**Maximum atomic spin moment and gap between filled and empty levels across point defects in crystals that contain sulfur**

This table lists the maximum atomic spin moment and gap between filled and empty levels of 6 point defects in crystals that contain sulfur. We calculate all values with PBEsol in GPAW with local orbitals. A prior relaxation with r2SCAN provides the crystal structures for these calculations.

\begin{tabular}{lrrrr}
\hline
crystal & crystal structure & defect & max. spin moment of an atom (μB) & gap between filled and empty levels (eV) \\
\hline
InS & – & 12.5\% P, sheet & 0.174 & 0.1 \\
Ga4Se3S & – & Se-on-Ga antisite (site 4 of 4), sheet, cell of 32 atoms & 0.144 & 0.2 \\
Zn2BeCd3S6 & P3m1 & Bi-doped, cell of 36 atoms & 0.169 & 0.0 \\
Sb2S3 & – & Sb-on-S antisite (2-fold site), sheet, cell of 30 atoms & 0.254 & 0.4 \\
W2Mo2Se3S5 & – & 11.1\% I, sheet & 0.539 & 0.3 \\
CuCSN & R3m & 25\% Co & 1.597 & 0.5 \\
\hline
\end{tabular}

The table's largest gap between filled and empty levels belongs to CuCSN with 25% Co (0.5 eV), its smallest to Bi-doped Zn2BeCd3S6 (0.0 eV). Crystals with a larger maximum atomic spin moment mostly have a larger gap between filled and empty levels as well. Compare InS with 12.5% P with the Se-on-Ga antisite in Ga4Se3S: InS with 12.5% P has a larger maximum atomic spin moment (0.174 μB against 0.144 μB), and still its gap between filled and empty levels is smaller (0.1 eV against 0.2 eV).